# Computed mean nearest-neighbour distance and surface energy across a set of films that contain magnesium

For each of 15 films that contain magnesium, the following table gives the mean nearest-neighbour distance and surface energy as calculated with rigid-ion Morse in LAMMPS.

```
crystal        crystal structure    film  mean nearest-neighbour distance (Å)  surface energy (J/m²)
Mg5ZnO6(100)                C2/m  12.8 Å                                2.108                  1.104
Mg3ZnO4(110)              P4/mmm  10.7 Å                                2.098                  1.079
Mg3Zn2O5(110)             I4/mmm   4.3 Å                                2.088                  1.053
Mg2ZnO3(010)                C2/m   4.5 Å                                2.052                  2.029
MgZnO2(11-20)               R-3m   9.0 Å                                2.036                  1.970
MgSnO3(0001)                 R-3  18.8 Å                                2.012                  0.982
MgZn4O5(100)                C2/m  13.0 Å                                2.000                  2.729
Mg4ZnO5(110)                C2/m   8.5 Å                                1.995                  2.312
MgO(11-20)              wurtzite   6.6 Å                                1.949                  1.279
MgZn2O3(010)                Imm2  14.7 Å                                1.944                  1.284
Mg4NiO5(100)                C2/m   4.3 Å                                1.913                  2.979
MgTiO3(100)                 C2/m  12.7 Å                                1.842                  0.693
MgTi2O5(001)                Cmcm  10.0 Å                                1.840                  1.409
MgGeO3(001)                 C2/m  22.9 Å                                1.774                  1.343
MgSiO3(001)                 C2/c   9.9 Å                                1.659                  1.549
```

Of all entries, MgSiO3(001) has the smallest mean nearest-neighbour distance at 1.659 Å, whereas Mg5ZnO6(100) reaches 2.108 Å, the largest mean nearest-neighbour distance listed. No clear relation between the mean nearest-neighbour distance and the surface energy is apparent in this table. A similar mean nearest-neighbour distance does not guarantee a similar surface energy: MgSnO3(0001) and Mg4ZnO5(110) have 2.012 Å and 1.995 Å, respectively, but 0.982 J/m² and 2.312 J/m².